Results for crystals that contain cadmium: band gaps

Calculations with PBE0@PBE in GPAW 26.7.0 were carried out for 10 crystals that contain cadmium. The table gives the resulting band gaps. The atomic positions and cell parameters were fixed at the result of a preceding relaxation with PBE. Mean atomic masses are included for reference. They follow from the formula and are not outputs of the calculations.

```
crystal        structure  mean atomic mass (u)  band gap (eV)
CdHgS2              Pmm2                    94           1.73
CdSe         zinc blende                    96           2.02
Zn3CdTe2SeS           Cm                    84           2.13
Zn5CdSe6            P3m1                    76           2.44
ZnCdSeS       I2_12_12_1                    72           2.63
Al2CdTe4             I-4                    97           2.98
Mg2CdO3             P3m1                    35           3.11
CdSnO3               R-3                    56           3.16
Mg3CdS4             P3m1                    39           3.87
ZnCdW2O8              P2                    56           5.38
```

A higher mean atomic mass mostly goes together with a smaller band gap in this table. One departure from the trend concerns Al2CdTe4 and Zn3CdTe2SeS. With a mean atomic mass of 97 u, Al2CdTe4 lies above Zn3CdTe2SeS at 84 u, but its band gap, 2.98 eV, is larger than that of Zn3CdTe2SeS, 2.13 eV.

Another exception is found for ZnCdW2O8 and Mg2CdO3. Although ZnCdW2O8 has the higher mean atomic mass, at 56 u against 35 u, its band gap of 5.38 eV is larger than the 3.11 eV obtained for Mg2CdO3. For the 3 crystals that contain oxygen, the band gap averages 3.88 eV. The corresponding figure for the other crystals is 2.54 eV.